Listed here are 10 crystals that contain bromine with their density and minimum optical phonon frequency. These are calculated values, obtained with PET-MAD-S 1.6 in UPET, not measurements.

```
crystal     structure  density (g/cm³)  min. optical phonon at Γ (cm⁻¹)
RbIBr2         P4/mmm             2.70                           -37.97
Mg2IBr3         P-6m2             3.48                            29.06
KSnPBr2         P-6m2             3.64                          -213.54
SrCaAsBr       P4/mmm             3.99                            76.74
NaInBr4          R-3m             4.39                           -92.13
Zn2IBr3         P-6m2             4.56                           -33.73
CsTlHBr          P4mm             4.67                           -25.62
Cs2CuBiBr6     P4/mmm             4.85                           -90.57
CsCdI2Br         Pmmm             4.95                            16.77
Na2Tl2PBr        P4mm             5.28                           -61.64
```

For these crystals the minimum optical phonon frequency and the density appear unrelated, at least in any way that is clear from the table. A mean density of 4.82 g/cm³ is found for the 3 crystals that contain caesium, against 4.01 g/cm³ for all other crystals in the table. Where the table below lists a negative phonon frequency, read it as an imaginary frequency. The structure in that row is therefore not stable in this form.